A table of mean nearest-neighbour distance and maximum zone-centre phonon frequency without LO shift for crystals of two elements

The table below collects the mean nearest-neighbour distance and maximum zone-centre phonon frequency without LO shift for 14 crystals of two elements, computed with PET-OMat-S in UPET.

| crystal | structure | mean nearest-neighbour distance (Å) | max. phonon at Γ, no LO shift (cm⁻¹) |
|---|---|---|---|
| SnC7 | P3m1 | 1.65 | 1194 |
| GeS2 | I-42d | 2.25 | 383 |
| Al7Pt | R-3m | 2.74 | 347 |
| Li3Sb | Fm-3m | 2.84 | 333 |
| VMn2 | CdI2 type | 2.43 | 301 |
| Al2Mo | antifluorite | 2.63 | 265 |
| InFe | P6/mmm | 2.67 | 249 |
| Ti3In | Cu3Au type | 2.95 | 236 |
| TeS3 | Im-3m | 2.76 | 223 |
| TmMg | CsCl type | 3.24 | 214 |
| AlPt | CsCl type | 2.68 | 209 |
| MgCd3 | P6_3/mmc | 3.10 | 184 |
| Zn2Pb | cubic Laves | 2.99 | 158 |
| SrHg | CsCl type | 3.48 | 82 |

There's a trend here: go to a higher maximum zone-centre phonon frequency without LO shift and the mean nearest-neighbour distance tends to be smaller. Not every pair fits. With 347 cm⁻¹, Al7Pt has a higher maximum zone-centre phonon frequency without LO shift than Al2Mo (265 cm⁻¹), and still its mean nearest-neighbour distance of 2.74 Å is larger than that of Al2Mo, 2.63 Å. Nothing in the table has a maximum zone-centre phonon frequency without LO shift above that of SnC7, 1194 cm⁻¹, or below that of SrHg, 82 cm⁻¹.